Table of density and lattice parameter c for crystals of space group Cmcm that contain bismuth

This table gives the density and lattice parameter c for 7 crystals of space group Cmcm that contain bismuth. The values come from calculations with PBE, done in GPAW.

```
crystal   density (g/cm³)  c (Å)
PbBiClO2            7.860   5.65
SrBiBrO2            6.138   5.72
CuBiSCl2            5.492   8.47
FeBi               10.639   5.47
Ba4BiP              5.241   7.42
SrBiClO2            5.788   5.66
Ba4BiAs             5.394   7.44
```

The lattice parameter c ranges from 5.47 Å for FeBi to 8.47 Å for CuBiSCl2. In most cases, a larger lattice parameter c goes with a lower density. CuBiSCl2 and Ba4BiP go against this tendency. The lattice parameter c of CuBiSCl2 is larger, 8.47 Å against 7.42 Å. Yet its density is higher, 5.492 g/cm³ against 5.241 g/cm³. The 3 crystals that contain oxygen have a mean lattice parameter c of 5.68 Å. For the others, the mean is 7.20 Å.